## A computational survey of formation energy and volume per atom in crystals that contain tellurium

Using GPAW 26.7.0 at the PBEsol level, I obtained the formation energy and volume per atom for 10 crystals that contain tellurium, as tabulated below. The mean atomic mass is taken from the formula of each crystal and does not come from the computations.

```
crystal	formation energy (eV/atom)	mean atomic mass (u)	volume per atom (Å³)
Sr2CuTeO6 (Fm-3m)	-1.8706	46.24	12.34
Mg2Cd4Te3Se3 (P3m1)	-0.6330	93.16	30.45
Zn2Cd2TeSe3 (Cm)	-0.5170	90.01	26.38
ZnCdTe2 (P-4m2)	-0.3817	108.25	30.71
Ga2TeS (Pmn2_1)	-0.3717	74.78	27.36
KIn3P2Te2 (P-4m2)	-0.3560	87.59	32.80
CdHg2Te3 (I-4m2)	-0.2354	149.40	34.33
Ge6TeSe2S3 (P1)	-0.2294	68.13	21.53
NaAg2SbTe4 (I-42m)	-0.1189	108.86	34.10
MnNiTe2 (P-3m1)	-0.1176	92.21	18.92
```

The volume per atom ranges from 12.34 Å³ for Sr2CuTeO6 to 34.33 Å³ for CdHg2Te3. In general, the volume per atom is larger where the mean atomic mass is higher, although the trend is not strict. Compare MnNiTe2 and Ga2TeS. The mean atomic mass of MnNiTe2 is higher (92.21 u against 74.78 u), but its volume per atom is smaller (18.92 Å³ against 27.36 Å³), contrary to the tendency. Mg2Cd4Te3Se3 and KIn3P2Te2 form a further counterexample. Here Mg2Cd4Te3Se3 has the higher mean atomic mass, 93.16 u compared with 87.59 u for KIn3P2Te2, whereas its volume per atom, 30.45 Å³, is smaller than the 32.80 Å³ found for KIn3P2Te2. Although the mean atomic mass of Mg2Cd4Te3Se3 (93.16 u) is close to that of MnNiTe2 (92.21 u), their volumes per atom differ markedly, at 30.45 Å³ and 18.92 Å³.